We calculated the change in volume per atom, substitution energy and distance to the site's neighbours of 8 indium-doped crystals with LDA, using CP2K. The results are given in the table.

```
crystal	crystal structure	defect	change in volume (%)	substitution energy (eV)	mean distance to neighbours (Å)
ZnCu2GeS4	I-42m	In-doped, cell of 40 atoms	2.28	1.4	2.48
Ge3TeSeS	P3m1	In-doped, cell of 24 atoms	0.83	-0.2	2.84
SiGe3Sn2	P3m1	In-doped, cell of 24 atoms	-0.03	0.4	2.55
MgCdS2	R-3m	In-doped, cell of 28 atoms	0.58	0.2	2.67
Bi4Se3	R-3m	In-doped, cell of 28 atoms	-1.11	-0.2	2.85
ZnS	zinc blende	In-doped, cell of 32 atoms	2.89	2.0	2.58
GeSb2Te4	R3m	In-doped, cell of 28 atoms	0.75	-0.4	2.92
Ge3Sn	P6_3mc	In-doped, cell of 32 atoms	1.17	0.3	2.60
```

In general, a larger distance to the site's neighbours goes with a lower substitution energy, with some exceptions. For In-doped ZnS and In-doped ZnCu2GeS4 the order is not as expected. In-doped ZnS has a larger distance to the site's neighbours (2.58 Å against 2.48 Å) and a higher substitution energy (2.0 eV against 1.4 eV). The highest substitution energy in the table is that of In-doped ZnS, 2.0 eV. The lowest is that of In-doped GeSb2Te4, -0.4 eV. Crystals that contain sulfur (4 of them) have a mean substitution energy of 0.8 eV, compared with 0.0 eV for the others.

Each defect is neutral, and its energy is for atoms exchanged with the pure elements.